## Results for crystals of space group P4/mmm that contain aluminium: Young's modulus, elastic constant C12 and elastic constant C33

For each of 15 crystals of space group P4/mmm that contain aluminium, the Young's modulus, elastic constant C12 and elastic constant C33 were calculated with PET-OMat-S using UPET and are given in the table below.

```
crystal     Young's modulus (GPa)  C12 (GPa)  C33 (GPa)
AlFe5Si4                      319        133     404.16
Ti2TaAlRu4                    284        152     386.26
YAl7N8                        387         20     385.67
LaAl2BiO6                     300        128     315.54
Al6CoPtRu4                    244        145     311.90
MnAlRu6                       245        185     311.56
Ce2AlFeO6                     213         45     239.31
Al4Ni3Rh                      165        159     217.36
AlFeNi2                       194         93     207.12
TiAl5Co                       172         53     203.80
Al4CuRh                       118         34     203.71
Al4Ni3Cu                      176         46     187.49
Lu2Al8Co                      159         41     181.53
HfAl                          135         63     163.18
Mg6Zn2AlN                      28          9      96.55
```

YAl7N8 has the highest Young's modulus in the table, 387 GPa, and Mg6Zn2AlN the lowest, 28 GPa. Crystals with a higher elastic constant C33 mostly have a higher Young's modulus as well. The tendency does not hold for Al4Ni3Rh and Al4Ni3Cu. Although Al4Ni3Rh has the higher elastic constant C33, 217.36 GPa against 187.49 GPa, its Young's modulus of 165 GPa is lower than the 176 GPa of Al4Ni3Cu. Likewise, Al4CuRh and Lu2Al8Co do not follow the tendency: although the elastic constant C33 of Al4CuRh (203.71 GPa) is higher than that of Lu2Al8Co (181.53 GPa), the Young's modulus of Al4CuRh (118 GPa) is lower than that of Lu2Al8Co (159 GPa).